Using VASP 6.6.1 with PBEsol, I obtained the density of states near the Fermi level and volume per atom of 10 crystals that contain silver, listed in the table below.

| crystal | DOS within 0.2 eV of the Fermi level (states/eV per atom) | volume per atom (Å³) |
|---|---|---|
| TiNi2Ag (Heusler) | 0.9 | 13.03 |
| GaTlAg2O4 (P-3m1) | 0.2 | 13.84 |
| Al3CoAg (P3m1) | 0.3 | 15.11 |
| Al7Ag (Pmmm) | 0.4 | 16.29 |
| VAg8 (I4/mmm) | 0.7 | 16.55 |
| Ag2Sb (P4/nmm) | 0.4 | 20.21 |
| La2AgSi3Ge3 (Amm2) | 0.3 | 20.97 |
| Ag2AuSb3 (Fmm2) | 0.4 | 21.78 |
| In3Ag (P-3m1) | 0.4 | 23.02 |
| FeAg2GeTe4 (I-42m) | 0.8 | 23.69 |

I could not identify a clear trend linking the volumes per atom to the densities of states near the Fermi level in this set. In this set, the volume per atom is largest for FeAg2GeTe4 and smallest for TiNi2Ag. Although their volumes per atom are almost equal, at 16.29 Å³ for Al7Ag and 16.55 Å³ for VAg8, the density of states near the Fermi level differs clearly: 0.4 states/eV per atom against 0.7 states/eV per atom.